### Table of band gaps for crystals that contain germanium

The table lists the band gaps of 8 crystals that contain germanium, calculated with PBE+U in SIESTA 5.4.2. These calculations use structures that had already been relaxed with PBEsol. The mean atomic mass in the table is fixed by the formula of each crystal, so no calculation is needed for it.

```
crystal    structure  band gap (eV)  mean atomic mass (u)
TiGeO4          P6_3           4.43                    31
GeC2O6          C222           4.23                    21
Mg2GeO4        P-3m1           3.49                    26
HfTi2GeO8         Pm           3.44                    40
SiGeO4          Cmmm           2.92                    27
ZrGeO4       P-42_1m           2.43                    38
HfGeSn2O8         Pm           1.54                    51
GeSnO4          Cmmm           0.78                    43
```

On the whole, the mean atomic mass and the band gap move in opposite directions: where the mean atomic mass is higher, the band gap is mostly smaller. The trend does not hold for TiGeO4 and Mg2GeO4. Although TiGeO4 has the higher mean atomic mass, 31 u compared with 26 u, its band gap of 4.43 eV is larger than that of Mg2GeO4, 3.49 eV. The largest band gap belongs to TiGeO4, at 4.43 eV. The smallest band gap belongs to GeSnO4, at 0.78 eV.